Poisson's ratio, volume per atom, Young's modulus and transverse speed of sound of crystals of space group Immm that contain aluminium

For 8 crystals of space group Immm that contain aluminium we computed the Poisson's ratio, volume per atom, Young's modulus and transverse speed of sound with MACE-MPA-0 in MACE, and the results are collected in the table.

```
crystal      Poisson's ratio  volume per atom (Å³)  Young's modulus (GPa)  transverse speed of sound (km/s)
Sc2AlSi2               0.221                 17.54                    165                             4.542
AlIn2Fe3Co6            0.318                 12.78                    200                             3.004
Zr2AlSi2               0.239                 16.96                    211                             4.047
Hf2AlSi2               0.249                 16.53                    217                             3.134
Al2InFe3Co6            0.309                 12.22                    232                             3.368
TaNbAl2O8              0.274                 10.66                    270                             4.236
Ta3NbAl4O16            0.270                 10.64                    276                             4.090
TaNb2Al9               0.208                 15.38                    281                             4.608
```

If you compare two crystals from the table, the one with the higher Poisson's ratio usually has the lower transverse speed of sound. Compare TaNbAl2O8 with Zr2AlSi2. Although TaNbAl2O8 has a higher Poisson's ratio (0.274 versus 0.239), its transverse speed of sound is higher (4.236 km/s versus 4.047 km/s). Averaged over the 3 crystals that contain niobium, the transverse speed of sound is 4.311 km/s. For the remaining crystals the average is 3.619 km/s.